For 11 point defects in crystals that contain arsenic, the maximum shift of a host atom and outward shift of the neighbours were calculated with SevenNet-0 using SevenNet, and the results are given below.

| crystal | crystal structure | defect | max. shift of a host atom (Å) | mean outward shift of neighbours (Å) |
|---|---|---|---|---|
| GaIn2As2P | Imm2 | In-on-Ga antisite, cell of 30 atoms | 0.1 | 0.142 |
| Al3As2P | I-4m2 | Al-on-As antisite, cell of 30 atoms | 0.1 | 0.095 |
| AlInBAs3 | P3m1 | As-on-Al antisite, cell of 24 atoms | 0.1 | 0.071 |
| AlAs | zinc blende | As-on-Al antisite, cell of 32 atoms | 0.1 | 0.059 |
| As2Se3 | – | As-on-Se antisite (site 1 of 2), sheet, cell of 30 atoms | 0.3 | 0.056 |
| NaCuAs | P6_3/mmc | Cu vacancy, cell of 23 atoms | 0.1 | -0.075 |
| AlGa5As2P4 | P3m1 | P vacancy (site 3 of 4), cell of 35 atoms | 0.2 | -0.167 |
| Al6AsP5 | P3m1 | P vacancy (site 2 of 5), cell of 47 atoms | 0.8 | -0.328 |
| CdGeAs2 | I-42d | Cd vacancy, cell of 31 atoms | 0.4 | -0.348 |
| In3AsP2 | Imm2 | As vacancy, cell of 29 atoms | 0.5 | -0.428 |
| InAs | zinc blende | As vacancy, cell of 31 atoms | 0.5 | -0.456 |

- Crystals with a larger outward shift of the neighbours mostly have a smaller maximum shift of a host atom.
- The P vacancy in Al6AsP5 departs from this pattern relative to the As vacancy in In3AsP2. Its outward shift of the neighbours is larger, -0.328 Å against -0.428 Å, while its maximum shift of a host atom is larger, 0.8 Å against 0.5 Å.
- At 0.142 Å, the outward shift of the neighbours of the In-on-Ga antisite in GaIn2As2P is the largest in the table. The smallest is that of the As vacancy in InAs, at -0.456 Å.